Young's modulus, Debye temperature, maximum zone-centre phonon frequency without LO shift and longitudinal speed of sound for crystals that contain nitrogen

UPET 0.3.1 calculations with PET-OMat-S+D3(BJ) give the Young's modulus, Debye temperature, maximum zone-centre phonon frequency without LO shift and longitudinal speed of sound listed here for 13 crystals that contain nitrogen.

| crystal | Young's modulus (GPa) | elastic Debye temperature (K) | max. phonon at Γ, no LO shift (cm⁻¹) | longitudinal speed of sound (km/s) |
|---|---|---|---|---|
| YSc2InN4 (Pmm2) | 293.55 | 643.0 | 593.94 | 7.641 |
| InBAsN (Amm2) | 51.56 | 253.1 | 1371.48 | 4.510 |
| Sc5GaN6 (P-6m2) | 184.27 | 590.7 | 674.25 | 7.997 |
| YSc2In3N6 (Cm) | 266.23 | 566.9 | 596.65 | 6.901 |
| Sc6AlInN8 (Pmmm) | 346.61 | 796.0 | 668.06 | 8.965 |
| Al4P3N (Amm2) | 127.31 | 563.5 | 555.60 | 7.969 |
| InN (zinc blende) | 143.02 | 376.6 | 448.49 | 5.415 |
| Sc7InN8 (P2/m) | 350.96 | 793.1 | 651.64 | 8.951 |
| Sc2AlN3 (I4/mmm) | 394.41 | 939.8 | 730.57 | 10.148 |
| GaN (zinc blende) | 267.38 | 617.0 | 528.94 | 7.255 |
| AlN (zinc blende) | 313.72 | 941.9 | 654.88 | 10.619 |
| Y2In3N5 (R-3m) | 226.23 | 485.4 | 565.20 | 6.212 |
| YSc3InN5 (Cm) | 298.42 | 668.8 | 596.29 | 7.872 |

Of all crystals here, Sc2AlN3 has the highest Young's modulus and InBAsN the lowest. Where the Debye temperature is higher, the Young's modulus is usually higher too. Compare AlN and Sc7InN8: the Debye temperature is higher for AlN (941.9 K, against 793.1 K), but the Young's modulus is lower (313.72 GPa, against 350.96 GPa). A similar Debye temperature need not mean a similar Young's modulus. YSc2In3N6 has 566.9 K and 266.23 GPa, Al4P3N has 563.5 K and 127.31 GPa. Down one group the Young's modulus falls steadily, as the series AlN 313.72 GPa, GaN 267.38 GPa, InN 143.02 GPa shows. Split by whether they contain scandium, the crystals give mean Young's modulus values of 304.92 GPa (7 crystals) and 188.20 GPa (the rest).